### Densities of states near the Fermi level across crystals of three elements

Elk 10.4.9 calculations with PBEsol gave the densities of states near the Fermi level of the 9 crystals of three elements set out in the table. The geometries used here come from an earlier relaxation with PBE. The mean atomic mass given in the table is simply taken from the formula of each crystal.

| crystal | mean atomic mass (u) | DOS within 0.2 eV of the Fermi level (states/eV per atom) |
|---|---|---|
| CaNbO3 (cubic perovskite) | 36.20 | 0.243 |
| ZrTiN2 (R-3m) | 41.78 | 0.404 |
| BaNbO3 (cubic perovskite) | 55.65 | 0.253 |
| TaNbO4 (I-4m2) | 56.31 | 0.254 |
| Li2AlTl (Heusler) | 61.31 | 0.310 |
| Zn4Se3S (Pm-3m) | 66.31 | 0.270 |
| Na2InSn (P6_3/mmc) | 69.88 | 0.509 |
| Al2CuRu3 (P-3m1) | 70.12 | 1.122 |
| TiReB (Fmmm) | 81.63 | 0.418 |

Taken across the table, the crystals with the higher mean atomic mass mostly show the higher density of states near the Fermi level too. TaNbO4 goes against this: its mean atomic mass is higher than that of ZrTiN2 (56.31 u against 41.78 u), yet its density of states near the Fermi level is lower (0.254 states/eV per atom against 0.404 states/eV per atom). The density of states near the Fermi level is highest for Al2CuRu3 (1.122 states/eV per atom) and lowest for CaNbO3 (0.243 states/eV per atom).